Point defects in crystals that contain oxygen: gap between filled and empty levels and maximum atomic spin moment

For 6 point defects in crystals that contain oxygen, gap between filled and empty levels and maximum atomic spin moment as calculated with WC using SIESTA. Prior structure relaxation: PBE.

| crystal | crystal structure | defect | gap between filled and empty levels (eV) | max. spin moment of an atom (μB) |
|---|---|---|---|---|
| SiGeO4 | C222_1 | P-doped, cell of 24 atoms | 1.327 | 0.8 |
| AlGaO3 | Cm | Al vacancy (6-fold site), cell of 29 atoms | 0.050 | 0.5 |
| Ga2O3 | R-3c | Ga vacancy, cell of 39 atoms | 0.000 | 0.5 |
| GaBiO3 | R3c | 16.7% N | 0.037 | 0.5 |
| ZnGa2O4 | spinel | Zn vacancy, cell of 27 atoms | 0.000 | 0.4 |
| MgGeO3 | R-3 | Ag-doped, cell of 40 atoms | 0.000 | 0.4 |

Crystals with a larger maximum atomic spin moment mostly have a larger gap between filled and empty levels.